We calculated the formation energy and maximum atomic spin moment of 13 crystals of space group P6_3mc. The method was PBEsol, and the program was VASP.

| crystal | formation energy (eV/atom) | max. spin moment of an atom (μB) |
|---|---|---|
| NdAgSn | -0.60 | 3.07 |
| NdCuSn | -0.54 | 3.03 |
| CeHgSn | -0.46 | 0.86 |
| ZrHfMn4 | -0.27 | 0.77 |
| Rb6MnO4 | -1.14 | 3.89 |
| Na6MnO4 | -1.29 | 4.10 |
| NdAuPb | -0.65 | 3.10 |
| CaFeSO | -1.63 | 3.30 |
| TaMnFe4 | -0.12 | 3.00 |
| Li6MnO4 | -1.69 | 4.06 |
| NdAuSn | -0.83 | 3.06 |
| MnInCu4 | 0.06 | 3.82 |
| CeAgSn | -0.48 | 0.86 |

MnInCu4 has the highest formation energy in the table, 0.06 eV/atom. Li6MnO4 has the lowest, -1.69 eV/atom. The table shows a trend. When the formation energy is higher, the maximum atomic spin moment is mostly smaller. Compare MnInCu4 and NdCuSn: formation energy 0.06 eV/atom and -0.54 eV/atom, maximum atomic spin moment 3.82 μB and 3.03 μB. Here the crystal with the higher formation energy has the larger maximum atomic spin moment, against the trend. In the series NdCuSn -0.54 eV/atom, NdAgSn -0.60 eV/atom, NdAuSn -0.83 eV/atom, one element moves down its group. The formation energy falls at each step. Of the crystals here, 4 contain oxygen. For them the mean formation energy is -1.44 eV/atom, against -0.43 eV/atom for the others.